## The outward shift of the neighbours and maximum shift of a host atom of point defects in crystals that contain selenium

The values in the table are the outward shift of the neighbours and maximum shift of a host atom of 11 point defects in crystals that contain selenium, each calculated with rev-vdW-DF2 in VASP.

```
crystal,crystal structure,defect,mean outward shift of neighbours (Å),max. shift of a host atom (Å)
HfTiSe4,P-3m1,"Se vacancy (next to 3 Ti), cell of 23 atoms",0.243,0.3
CdPbSe2,P3m1,"Cd-on-Pb antisite (site 2 of 2), cell of 32 atoms",0.119,0.4
W2SeS3,P3m1,"Se-on-W antisite (next to 3 S and 3 Se), cell of 24 atoms",0.080,0.2
Hf2SeS3,P3m1,"S vacancy (site 3 of 3), cell of 23 atoms",0.070,0.1
Sn2SeS3,P3m1,"Se vacancy, cell of 23 atoms",0.007,0.6
Mo2Se3S,P3m1,"Se vacancy (site 3 of 3), cell of 23 atoms",-0.039,0.0
Pd2TeSe3,Pc,"Se-on-Te antisite, cell of 24 atoms",-0.071,0.1
Hf2TiSe6,C2/m,"Ti-on-Hf antisite, cell of 27 atoms",-0.073,0.1
Ga2In2Se3S,P3m1,"Ga vacancy (site 1 of 2), cell of 31 atoms",-0.092,0.5
GeSe,R3m,"Se vacancy, cell of 31 atoms",-0.106,0.7
GeSb2Se4,–,"Ge-on-Se antisite (site 4 of 4), sheet, cell of 28 atoms",-0.155,0.2
```

The outward shifts of the neighbours did not follow the maximum shifts of a host atom in any evident way. Averaged over the 3 crystals that contain hafnium, the outward shift of the neighbours came to 0.080 Å. For the others it was -0.032 Å. No crystal in the table exceeded the outward shift of the neighbours of the Se vacancy in HfTiSe4, which came to 0.243 Å, and none fell below the -0.155 Å of the Ge-on-Se antisite in GeSb2Se4.